Calculated volume per atom, bulk modulus, Young's modulus and formation energy of crystals of three elements

The following values of volume per atom, bulk modulus, Young's modulus and formation energy were calculated for 11 crystals of three elements with PET-OMat-S, using UPET.

```
crystal	structure	volume per atom (Å³)	bulk modulus (GPa)	Young's modulus (GPa)	formation energy (eV/atom)
Hf3Ti5N4	Amm2	13.61	191.9	293	-1.3212
Al8Pt3Ru5	Pm-3m	13.74	196.5	291	-0.8692
Ga2Pt3Sb2	C2/m	20.45	108.2	78	-0.4840
VMnSi2	P2_1	12.44	166.7	252	-0.4403
Pt2BiP3	P2_1	18.35	139.3	182	-0.3959
Mg3SbAs	Cmme	26.61	42.8	58	-0.3478
Ni6SiTe2	I4mm	14.37	117.5	116	-0.2805
AlFe3B	Pm-3m	11.01	167.9	245	-0.1467
V2Zn5Pt	C222	14.50	118.5	115	-0.0753
BaSrCa8	P4/m	45.26	14.5	17	0.0192
CoCuAg	Imm2	13.64	124.0	103	0.3373
```

The Young's modulus is mostly higher where the bulk modulus is higher, though not in every case. The tendency does not hold for CoCuAg and Ni6SiTe2. The bulk modulus of CoCuAg is higher, 124.0 GPa against 117.5 GPa, but its Young's modulus, 103 GPa, is lower than that of Ni6SiTe2, 116 GPa. At 196.5 GPa, the bulk modulus of Al8Pt3Ru5 is the highest in the set. That of BaSrCa8, 14.5 GPa, is the lowest.